## Band gaps in crystals of space group Cmcm

This table covers 11 crystals of space group Cmcm. It gives their band gaps, calculated with LDA. The program was GPAW. Before these calculations, the structures were relaxed with PBEsol. Unlike the other columns, the mean atomic mass follows from the formula.

| crystal | band gap (eV) | mean atomic mass (u) |
|---|---|---|
| RbAg2I3 | 1.9 | 113.65 |
| SnSbClO2 | 1.4 | 61.58 |
| CsNaCl2 | 4.5 | 56.70 |
| ZrTiSi | 0.0 | 55.73 |
| SrO2 | 2.4 | 39.87 |
| Ti2NbN3 | 0.0 | 38.44 |
| MgTeO4 | 1.4 | 35.98 |
| TiAl2 | 0.0 | 33.94 |
| Si | 0.4 | 28.09 |
| MgSeO4 | 2.9 | 27.88 |
| MgSO4 | 5.5 | 20.06 |

One element moves down its group in the series MgSO4 5.5 eV, MgSeO4 2.9 eV, MgTeO4 1.4 eV. The band gap decreases at every step. There is no clear link between the band gap and the mean atomic mass in these data. Crystals that contain titanium: 3 entries, mean band gap 0.0 eV. All others: mean band gap 2.5 eV.